The table below lists the density, Poisson's ratio and bulk modulus of 9 crystals that contain nitrogen, calculated with PBEsol in the unnamed plane-wave code.

| crystal | structure | density (g/cm³) | Poisson's ratio | bulk modulus (GPa) |
|---|---|---|---|---|
| InN | NiAs type | 8.282 | 0.39 | 165.9 |
| Mg2ZnC3N6 | C2/m | 3.019 | 0.38 | 108.4 |
| Sc2AlIn3N6 | Cm | 5.351 | 0.34 | 148.7 |
| HfZnGa2N4 | I-42m | 7.421 | 0.33 | 171.5 |
| Ga3In2AsN4 | P1 | 6.420 | 0.29 | 132.8 |
| ZrHfRuN3 | P3m1 | 10.596 | 0.26 | 296.5 |
| VW2N3 | R32 | 13.401 | 0.25 | 394.6 |
| ZrHf2TiN4 | C2/m | 10.374 | 0.25 | 273.1 |
| Ga4InN5 | R-3m | 7.688 | 0.24 | 217.6 |

The bulk modulus ranges from 108.4 GPa for Mg2ZnC3N6 to 394.6 GPa for VW2N3. The density and the bulk modulus broadly rise together. Crystals with a higher density mostly also have a higher bulk modulus. This does not hold for InN and HfZnGa2N4. Although the density of InN is higher (8.282 g/cm³ compared with 7.421 g/cm³), its bulk modulus is lower (165.9 GPa compared with 171.5 GPa). A mean bulk modulus of 166.2 GPa is found for the 4 crystals that contain indium, compared with 248.8 GPa for the remainder.